Elastic constant C11 and c-axis Drude plasma energy for a set of crystals of space group I4/mmm

The table lists the elastic constant C11 and c-axis Drude plasma energy of 17 crystals of space group I4/mmm, calculated with PBEsol in the unnamed plane-wave code.

```
crystal  C11 (GPa)  c-axis Drude plasma energy (eV)
Ta2CuIr      280.0                            5.702
HfH2         259.9                            4.100
ZrV2C3       502.9                            5.072
TaPd2        259.0                            4.146
InNi2Cu      223.7                            7.417
PtRhIr2      535.2                            8.520
TaNi3        335.1                            3.833
Hf2TaC3      555.7                            5.808
TaGa3        247.6                            2.670
AlAu2        165.2                            6.308
ZrH2         242.3                            3.906
HfTa2C3      587.5                            7.022
TiTaAl2      188.6                            5.141
Sc2PC2       268.4                            5.497
Cu2PtRh      299.7                            4.927
CuPd3        232.2                            4.135
Cu2AgPt      259.5                            7.104
```

No crystal in the table has an elastic constant C11 above that of HfTa2C3, which is 587.5 GPa, and none has one below that of AlAu2, which is 165.2 GPa. Sorting the crystals by c-axis Drude plasma energy leaves the elastic constant C11 without any clear order, so the two appear unrelated in this set. ZrV2C3 and TiTaAl2 almost share a c-axis Drude plasma energy (5.072 eV, 5.141 eV), while their elastic constant C11 values, 502.9 GPa and 188.6 GPa, lie clearly apart.